### The ionisation energy, surface energy, electron affinity and band gap of films with (11-20) faces that contain bismuth

Listed below are 17 films with (11-20) faces that contain bismuth together with their ionisation energy, surface energy, electron affinity and band gap, as calculated in Quantum ESPRESSO at the PBE level.

| crystal | crystal structure | film | ionisation energy (eV) | surface energy (J/m²) | electron affinity (eV) | band gap (eV) |
|---|---|---|---|---|---|---|
| LiBiO3(11-20) | R-3c | 5.5 Å | 6.97 | 0.9 | 6.55 | 0.42 |
| NaBiF4(11-20) | R-3m | 6.2 Å | 6.48 | 0.3 | 2.69 | 3.79 |
| Ga2BiAs(11-20) | P3m1 | 6.5 Å | 4.63 | 0.3 | 4.34 | 0.29 |
| Ga2BiSb(11-20) | R3m | 4.5 Å | 4.59 | 0.3 | 3.82 | 0.76 |
| GaInBi2(11-20) | P3m1 | 4.7 Å | 4.59 | 0.2 | 3.50 | 1.09 |
| BiSb(11-20) | R3m | 6.7 Å | 4.58 | 0.4 | 4.32 | 0.26 |
| CaMg2Bi2(11-20) | P-3m1 | 4.8 Å | 4.52 | 0.5 | 3.27 | 1.24 |
| InAu2BiSb2(11-20) | R3m | 4.6 Å | 4.51 | 0.2 | 4.01 | 0.50 |
| KBiS2(11-20) | R-3m | 8.3 Å | 4.50 | 0.3 | 2.43 | 2.07 |
| Ga2BiP(11-20) | R3m | 8.4 Å | 4.47 | 0.3 | 3.81 | 0.66 |
| InBBiAs(11-20) | R3m | 8.3 Å | 4.44 | 0.3 | 4.03 | 0.40 |
| In2BiSb(11-20) | R3m | 7.2 Å | 4.38 | 0.3 | 4.14 | 0.24 |
| CaZrBi2(11-20) | R-3m | 4.3 Å | 4.32 | 0.6 | 3.68 | 0.64 |
| Bi4Te3(11-20) | R-3m | 8.9 Å | 4.17 | 0.4 | 4.00 | 0.17 |
| BaHfBiSb(11-20) | R3m | 4.4 Å | 3.99 | 0.4 | 3.19 | 0.80 |
| SrAuBi(11-20) | P6_3/mmc | 9.8 Å | 3.84 | 0.5 | 3.51 | 0.32 |
| Sr2AgAuBi2(11-20) | P-6m2 | 9.8 Å | 3.82 | 0.6 | 3.57 | 0.25 |

As a general trend, a crystal with a larger band gap tends to have a smaller electron affinity. Compare LiBiO3(11-20) with Bi4Te3(11-20). The band gap is 0.42 eV for LiBiO3(11-20) and 0.17 eV for Bi4Te3(11-20), so LiBiO3(11-20) has the larger band gap, but its electron affinity is larger: 6.55 eV against 4.00 eV. Of the crystals listed, NaBiF4(11-20) has the largest band gap (3.79 eV) and Bi4Te3(11-20) the smallest (0.17 eV).